For 9 crystals that contain cadmium I calculated the density, mean nearest-neighbour distance, effective hole mass and band gap with PBE+D3, using GPAW, and collected the results in the table below.

\begin{tabular}{lrrrr}
\hline
crystal & density (g/cm³) & mean nearest-neighbour distance (Å) & hole mass (mₑ) & band gap (eV) \\
\hline
Ca2CdHgS4 (P3m1) & 3.843 & 2.60 & 0.39 & 0.99 \\
Be2CdHgS4 (P3m1) & 4.914 & 2.21 & 0.57 & 1.19 \\
Zn3CdSe2S2 (P3m1) & 4.932 & 2.41 & 0.35 & 0.81 \\
CdHgBr4 (P-4m2) & 5.200 & 2.65 & 0.82 & 1.80 \\
Zn2CdHgS4 (P3m1) & 5.317 & 2.39 & 0.35 & 0.79 \\
Zn3CdTe2SeS (Cm) & 5.416 & 2.48 & 0.21 & 0.78 \\
CdHgI4 (P-4m2) & 5.467 & 2.83 & 0.62 & 1.56 \\
Zn3CdTe2Se2 (Cmm2) & 5.595 & 2.54 & 0.19 & 0.79 \\
Cd2PbTe3 (P3m1) & 5.894 & 2.87 & 0.55 & 1.02 \\
\hline
\end{tabular}

If you sort by effective hole mass, CdHgBr4 comes out on top with 0.82 mₑ and Zn3CdTe2Se2 at the bottom with 0.19 mₑ. On the whole, band gap and effective hole mass rise together here. Where the band gap is larger, the effective hole mass is usually larger as well.

Compare Zn3CdTe2Se2 with Zn3CdTe2SeS. Although Zn3CdTe2Se2 has the larger band gap, 0.79 eV against 0.78 eV, its effective hole mass of 0.19 mₑ is smaller than that of Zn3CdTe2SeS, 0.21 mₑ. If you take the 4 entries that contain zinc, their effective hole mass averages 0.27 mₑ. For the others the average is 0.59 mₑ.